Crystals that contain strontium: mean nearest-neighbour distance and density

For 10 crystals that contain strontium, mean nearest-neighbour distance and density were calculated with PW91 using SIESTA and are tabulated below.

| crystal | structure | mean nearest-neighbour distance (Å) | density (g/cm³) |
|---|---|---|---|
| SrBi3 | Cu3Au type | 3.5998 | 9.0 |
| SrAu2O4 | I4_1/a | 2.1267 | 9.0 |
| BaSrZr2O6 | Fm-3m | 2.2733 | 5.6 |
| Sr2ZrNbO6 | P4/mmm | 2.2178 | 5.4 |
| BaSrTi2O6 | Imm2 | 2.0707 | 5.4 |
| Sr2ZrTiO6 | P4/mcc | 2.1309 | 5.2 |
| Sr2ZrTiO6 | P4/mmm | 2.1573 | 5.1 |
| Sr3InN3 | P6_3/m | 2.3569 | 4.8 |
| Sr2H3NO6 | P-62m | 1.3616 | 3.5 |
| BaSrSi12 | Amm2 | 2.5297 | 3.3 |

These entries show no clear dependence of the mean nearest-neighbour distance on the density.